Band gaps of crystals that contain nitrogen

The band gaps of 12 crystals that contain nitrogen are shown below. They were computed with CP2K at the PBE+D3(BJ) level. The geometries come from an earlier relaxation with PBEsol. The mean atomic mass comes from the formula alone, not from the calculations.

| crystal | mean atomic mass (u) | band gap (eV) |
|---|---|---|
| GaIn3N4 (P3m1) | 58.8 | 0.00 |
| In2B2SbAsN2 (R3m) | 59.5 | 0.00 |
| BaNa2BrN (P4/mmm) | 55.4 | 0.00 |
| Ba6NaLiN2 (P-6m2) | 88.2 | 0.00 |
| GaInN2 (P3m1) | 53.1 | 0.34 |
| Ca6AsPN2 (P4/mmm) | 37.4 | 0.70 |
| InAlN2 (P-6m2) | 42.5 | 0.74 |
| InAlN2 (P3m1) | 42.5 | 0.99 |
| Ga2InN3 (Cmc2_1) | 49.4 | 1.05 |
| Ge3N4 (I-43d) | 39.1 | 1.91 |
| Zn2SiGeN4 (Pc) | 35.9 | 2.76 |
| Si3N4 (Fd-3m) | 20.0 | 3.42 |

Most crystals with a higher mean atomic mass show a smaller band gap. Ga2InN3 and Ca6AsPN2 are an exception. Ga2InN3 has the higher mean atomic mass (49.4 u against 37.4 u). Yet its band gap is larger, at 1.05 eV against 0.70 eV.